For 10 crystals of four elements, the formation energy and volume per atom given here were calculated with r2SCAN+D3(BJ)-ATM+SOC, using the unnamed code. The mean atomic mass is included for comparison. It follows from the formula and was not calculated.

| crystal | structure | formation energy (eV/atom) | mean atomic mass (u) | volume per atom (Å³) |
|---|---|---|---|---|
| Zn3Be3TeSe5 | Cm | −0.745 | 62.1 | 20.620 |
| Al4Te2SeS | P3m1 | −0.619 | 59.3 | 27.330 |
| ZnBeTeSe | P1 | −0.610 | 70.2 | 22.415 |
| Ga4Te2SeS | P3m1 | −0.526 | 80.6 | 26.897 |
| Al4SbAsP2 | R3m | −0.516 | 45.8 | 22.916 |
| Cu2HgGeS4 | I-42m | −0.442 | 66.1 | 19.594 |
| BiSbSe2S | P2/m | −0.319 | 104.1 | 27.145 |
| In4SbAsP2 | R3m | −0.286 | 89.7 | 28.322 |
| CdCu2GeTe4 | I-42m | −0.201 | 102.8 | 28.289 |
| CdAg2GeTe4 | I-42m | −0.177 | 113.9 | 31.826 |

CdAg2GeTe4 shows the highest formation energy in the table (−0.177 eV/atom), while the lowest belongs to Zn3Be3TeSe5 (−0.745 eV/atom). As a rule, though with some exceptions, the crystals with the higher mean atomic masses also have the higher formation energies. For Zn3Be3TeSe5 (mean atomic mass 62.1 u, formation energy −0.745 eV/atom) and Al4SbAsP2 (mean atomic mass 45.8 u, formation energy −0.516 eV/atom), the tendency fails: the higher mean atomic mass belongs to Zn3Be3TeSe5, yet its formation energy is lower. The 3 crystals that contain germanium have a mean formation energy of −0.273 eV/atom, and the others one of −0.517 eV/atom.